### The density of states near the Fermi level, Young's modulus and elastic constant C11 of crystals that contain lithium

The table below gives the density of states near the Fermi level, Young's modulus and elastic constant C11 of 19 crystals that contain lithium, calculated with PBEsol in VASP. The mean atomic mass is not a calculated result but follows from the formula.

| crystal | structure | DOS within 0.2 eV of the Fermi level (states/eV per atom) | mean atomic mass (u) | Young's modulus (GPa) | C11 (GPa) |
|---|---|---|---|---|---|
| LiPt5 | P6/mmm | 0.7 | 164 | 205.11 | 261.1 |
| LiAlSi | P4/nmm | 0.2 | 21 | 58.06 | 83.5 |
| Li2AlPd | F-43m | 0.4 | 37 | 87.96 | 96.9 |
| Li2GaAu | F-43m | 0.3 | 70 | 83.23 | 86.2 |
| Li3Pb | Fm-3m | 0.3 | 57 | 45.11 | 37.0 |
| LiVO2 | P4/mmm | 0.6 | 22 | 204.73 | 228.5 |
| LiZn2Ru | Heusler | 0.4 | 60 | 115.22 | 144.3 |
| Li2AgGe | Heusler | 0.3 | 49 | 52.51 | 56.8 |
| Li2PtSb | F-43m | 0.3 | 83 | 88.48 | 106.2 |
| LiTiO2 | P4/mmm | 0.3 | 22 | 331.63 | 312.4 |
| LiHfPd2 | Heusler | 0.6 | 100 | 34.99 | 133.3 |
| LiCu2P2 | I4/mmm | 0.2 | 39 | 106.65 | 169.5 |
| LiMgSb | P4/nmm | 0.2 | 51 | 65.98 | 80.5 |
| LiAlPtSn | F-43m | 0.2 | 87 | 61.61 | 124.8 |
| LiNi2P2 | I4/mmm | 0.5 | 37 | 125.27 | 214.9 |
| LiMgBi | P4/nmm | 0.2 | 80 | 51.57 | 63.7 |
| LiLa | CsCl type | 1.6 | 73 | 27.24 | 25.2 |
| LiMgPtSn | F-43m | 0.3 | 86 | 118.40 | 125.5 |
| LiAgPtSn | F-43m | 0.3 | 107 | 55.95 | 117.2 |

Where the elastic constant C11 is higher, the Young's modulus is generally higher too. One departure from the tendency involves LiHfPd2 and LiMgSb. Although LiHfPd2 has the higher elastic constant C11 of the two, at 133.3 GPa against 80.5 GPa, its Young's modulus of 34.99 GPa is lower than the 65.98 GPa of LiMgSb. At 331.63 GPa, the Young's modulus of LiTiO2 is the highest in the table. The Young's modulus of LiLa, at 27.24 GPa, is the lowest.